Calculations with PBEsol in VASP have now been completed for 10 films that contain palladium, and the table presents the resulting mean nearest-neighbour distance and work function.

\begin{tabular}{lrrrr}
\hline
crystal & crystal structure & film & mean nearest-neighbour distance (Å) & work function (eV) \\
\hline
Y2Pd3Sn3(111) & – & 11 Å, Pd at the surface & 2.783 & 3.2 \\
In2Pd(010) & – & 7 Å, In at the surface & 2.813 & 4.4 \\
Al2CdPd(111) & – & 7 Å, Al at the surface & 2.860 & 4.6 \\
Ag2PdSn(100) & Pmn2\_1 & 9.4 Å & 2.793 & 4.6 \\
NiAuPdSn(11-20) & P3m1 & 4.0 Å & 2.510 & 4.7 \\
PdPtGe2(100) & Pmn2\_1 & 7.3 Å & 2.462 & 4.7 \\
Cu2Pd(110) & – & 8 Å, Pd at the surface & 2.521 & 4.8 \\
InAuPd(010) & – & 7 Å, Au at the surface & 2.726 & 4.9 \\
PdSeS(001) & P2\_1/c & 5.6 Å & 2.236 & 5.0 \\
CdPdO3(010) & Cc & 21.3 Å & 1.961 & 6.2 \\
\hline
\end{tabular}

The largest work function in the table belongs to CdPdO3(010) (6.2 eV), the smallest to Y2Pd3Sn3(111) (3.2 eV). A larger work function is, for the most part, accompanied by a smaller mean nearest-neighbour distance. Al2CdPd(111) and Y2Pd3Sn3(111) form an exception: the larger work function belongs to Al2CdPd(111) (4.6 eV, compared with 3.2 eV), whereas its mean nearest-neighbour distance (2.860 Å) is larger than that of Y2Pd3Sn3(111) (2.783 Å). The tendency is not followed by InAuPd(010) and PdPtGe2(100) either. For InAuPd(010) the work function is 4.9 eV and for PdPtGe2(100) it is 4.7 eV, so that InAuPd(010) has the larger work function. Its mean nearest-neighbour distance, however, is larger: 2.726 Å for InAuPd(010) against 2.462 Å for PdPtGe2(100). Taking separately the 3 crystals that contain tin, one obtains a mean work function of 4.2 eV. The other crystals give a mean of 4.9 eV.